## Calculated elastic constant C13, elastic constant C33 and basal-plane lattice thermal conductivity at 300 K of crystals that contain magnesium

The table lists elastic constant C13, elastic constant C33 and basal-plane lattice thermal conductivity at 300 K for 13 crystals that contain magnesium. All values were calculated with PBEsol in the unnamed plane-wave code. Calculations of this kind do not show whether all of these crystals can be made. Some exist only on paper.

| crystal | structure | C13 (GPa) | C33 (GPa) | basal-plane lattice thermal conductivity at 300 K (W/(m K)) |
|---|---|---|---|---|
| Mg3ZnSi2O8 | R-3m | 106.0 | 343.72 | 13 |
| Mg2BeCd2Te5 | R3m | 28.6 | 74.61 | 4 |
| MgAg2SnSe4 | I-42m | 46.4 | 63.84 | 1 |
| Mg2Zn2TeS3 | P3m1 | 38.2 | 106.10 | 6 |
| MgZn5Se2S4 | P3m1 | 42.0 | 127.77 | 14 |
| MgCd3Te2Se2 | P3m1 | 31.5 | 71.69 | 4 |
| MgZn4S5 | I-4m2 | 61.5 | 100.29 | 20 |
| MgZn4Te5 | I-4m2 | 37.9 | 66.40 | 13 |
| MgHgTe2 | P3m1 | 26.0 | 62.19 | 2 |
| MgZn3Te2Se2 | P3m1 | 31.2 | 101.07 | 7 |
| MgSiO3 | R3c | 115.3 | 380.60 | 20 |
| Mg2GaIn3O8 | R-3m | 93.5 | 252.99 | 16 |
| Mg2ZnCdS4 | P3m1 | 44.8 | 101.72 | 10 |

The elastic constant C33 and the basal-plane lattice thermal conductivity at 300 K tend to increase together in this table. Mg3ZnSi2O8 and MgZn4S5 go against this tendency. Mg3ZnSi2O8 has the higher elastic constant C33 of the two (343.72 GPa against 100.29 GPa). Yet its basal-plane lattice thermal conductivity at 300 K is lower: 13 W/(m K) against 20 W/(m K). MgZn4S5 and MgZn3Te2Se2 have nearly the same elastic constant C33, 100.29 GPa and 101.07 GPa. Their basal-plane lattice thermal conductivities at 300 K differ clearly: 20 W/(m K) against 7 W/(m K).